### On the defect formation energy and maximum shift of a host atom of point defects in crystals that contain oxygen

The table below lists the defect formation energy and maximum shift of a host atom of 8 point defects in crystals that contain oxygen, which I calculated with MACE-MPA-0+D3(BJ) in MACE.

| crystal | crystal structure | defect | defect formation energy (eV) | max. shift of a host atom (Å) |
|---|---|---|---|---|
| MgSn3O4 | I4mm | Mg-on-Sn antisite (site 2 of 2), cell of 32 atoms | -1.8 | 0.19 |
| La2SO2 | P-3m1 | O interstitial, cell of 31 atoms | -1.0 | 0.44 |
| GeSn3O8 | P2/m | Sn-on-Ge antisite, cell of 48 atoms | -0.4 | 0.12 |
| Sr2PdO3 | Immm | Sr interstitial, cell of 31 atoms | 1.3 | 0.63 |
| Zn3AlInO6 | R3m | O interstitial, cell of 34 atoms | 1.5 | 0.67 |
| Mg4ZnCdO6 | Cm | O vacancy (next to 1 Cd and 3 Mg), cell of 35 atoms | 5.2 | 0.53 |
| Mg3ZnO4 | Pmm2 | O vacancy (site 2 of 4), +0.75% biaxial strain in the (010) plane, cell of 31 atoms | 5.6 | 0.37 |
| ScAlO3 | R3c | Al vacancy, cell of 39 atoms | 12.2 | 0.26 |

If there is a connection between maximum shift of a host atom and defect formation energy in these crystals, the table does not show it clearly. The defects are neutral, and their energies are for atoms exchanged with the pure elements.